The table below holds calculated values of gap between filled and empty levels and maximum atomic spin moment for 18 point defects in crystals that contain niobium. All of them come from HSE06@PBE runs in GPAW 26.7.0. We take the crystal structures from an earlier relaxation with PBEsol.

```
crystal,crystal structure,defect,gap between filled and empty levels (eV),max. spin moment of an atom (μB)
TaNbAl2N4O2,P1,"Si-doped, cell of 30 atoms",1.50,0.2
LiNbO3,R-3,"Nb interstitial, cell of 41 atoms",0.69,0.2
NbSi2BiO8,I-4m2,"P-doped, cell of 36 atoms",0.80,0.2
KNbO3,Amm2,"Nb vacancy, −1% biaxial strain in the (100) plane, cell of 29 atoms",2.69,0.2
TaNbO5,Pmc2_1,"N-doped, cell of 28 atoms",2.16,0.2
Nb2O5,C2/c,"N-doped, cell of 28 atoms",2.48,0.3
YNbO4,P2/c,"Y vacancy, cell of 23 atoms",0.61,0.3
LaNbSi2O8,I-4m2,"Si vacancy (site 1 of 2), cell of 35 atoms",1.70,0.3
NaLiNb2O6,R3,8.33% F,1.26,0.4
Li2NbAgS4,P-42m,12.5% Br,1.13,0.4
LaNbO4,C2/c,"F-doped, cell of 24 atoms",1.25,0.4
NbSe2Br2,–,"Hf-doped, sheet, cell of 30 atoms",1.64,0.5
YNbSi2O8,I-4,"P-doped, cell of 24 atoms",1.15,0.6
Li2TaNbO6,R3,"W-doped, cell of 40 atoms",1.42,0.6
Y2TaNbO8,C2,"H interstitial, cell of 25 atoms",1.52,0.6
Li2NbAsO6,R3,"Mo-doped, cell of 40 atoms",1.58,0.6
LiNbF6,R-3,"Mo-doped, cell of 32 atoms",2.15,0.8
LaYNb2O8,C2,"Re-doped, cell of 24 atoms",2.28,1.3
```

Across these crystals, the gap between filled and empty levels does not follow the maximum atomic spin moment in any clear way. The gap between filled and empty levels peaks at 2.69 eV for the Nb vacancy in KNbO3 and bottoms out at 0.61 eV for the Y vacancy in YNbO4.